## Crystals that contain magnesium: electronic permittivity, band gap and volume per atom

The following table covers 11 crystals that contain magnesium. Their electronic permittivity, band gap and volume per atom are not measured values but results of PBEsol calculations that I carried out with VASP.

| crystal | structure | electronic relative permittivity | band gap (eV) | volume per atom (Å³) |
|---|---|---|---|---|
| LiMgSb | P6_3mc | 10.919 | 0.96 | 23.7 |
| Mg4Se3S | P-6m2 | 5.020 | 2.17 | 23.5 |
| MgZn5S6 | P3m1 | 5.704 | 2.15 | 19.8 |
| Mg4TeS3 | Pm-3m | 6.235 | 1.76 | 19.7 |
| MgHfN2 | I-42d | 5.770 | 2.43 | 13.9 |
| Mg3HgF8 | Pmmm | 2.317 | 2.69 | 12.6 |
| Ca3MgF8 | Pm-3m | 2.287 | 6.40 | 12.5 |
| SrMgMoPbO6 | I-4 | 6.132 | 2.07 | 12.3 |
| MgTiO3 | R3m | 5.103 | 2.21 | 11.6 |
| Mg4SiSnO8 | F-43m | 3.394 | 3.11 | 10.4 |
| MgSiO3 | R3c | 3.352 | 5.41 | 8.4 |

Crystals with a larger band gap mostly have a lower electronic permittivity. The tendency does not hold for MgHfN2 and Mg4Se3S. The band gap is 2.43 eV for MgHfN2 and 2.17 eV for Mg4Se3S, so it is larger for MgHfN2, whereas the electronic permittivity of MgHfN2 (5.770) is higher than that of Mg4Se3S (5.020). At 10.919, the electronic permittivity of LiMgSb is the highest in the set. The lowest electronic permittivity belongs to Ca3MgF8, with 2.287.